### Films with (001) faces: density of states near the Fermi level and maximum atomic spin moment

The numbers below are calculated, not measured. They give density of states near the Fermi level and maximum atomic spin moment for 10 films with (001) faces, from PW91 runs in FLEUR MaX-R8.1. Before these runs, the structures were relaxed with a different method, PBEsol.

| crystal | crystal structure | film | DOS within 0.2 eV of the Fermi level (states/eV per atom) | max. spin moment of an atom (μB) |
|---|---|---|---|---|
| MnZn2Se3(001) | – | 8 Å, Zn at the surface | 0.37 | 4.008 |
| Co2PtRh(001) | – | 9 Å, Rh at the surface | 1.19 | 1.947 |
| Ni(001) | fcc | 3.5 Å | 1.59 | 0.726 |
| FeCo2Pt(001) | – | 9 Å, Fe at the surface | 0.94 | 2.916 |
| MnAlGe(001) | P4/nmm | 17.5 Å | 0.47 | 2.035 |
| CoNi2CuPt(001) | – | 12 Å, Pt at the surface | 1.33 | 1.694 |
| FeCo(001) | Cmme | 7.9 Å | 1.30 | 2.583 |
| CoPt(001) | – | 9 Å, Pt at the surface | 1.25 | 1.966 |
| MnSe(001) | – | 8 Å, Mn at the surface | 0.38 | 4.165 |
| Co2PtSi(001) | – | 9 Å, Si at the surface | 1.09 | 1.192 |

Maximum atomic spin moment and density of states near the Fermi level tend to go opposite ways. Where the maximum atomic spin moment is larger, the density of states near the Fermi level is usually lower. FeCo(001) and Co2PtSi(001) go against this. FeCo(001) has the larger maximum atomic spin moment of the two (2.583 μB against 1.192 μB), but its density of states near the Fermi level is higher: 1.30 states/eV per atom against 1.09 states/eV per atom. Of these crystals, 3 contain manganese. Their mean density of states near the Fermi level is 0.41 states/eV per atom, against 1.24 states/eV per atom for the rest. Of all these crystals, Ni(001) has the highest density of states near the Fermi level and MnZn2Se3(001) the lowest. The values are 1.59 states/eV per atom and 0.37 states/eV per atom.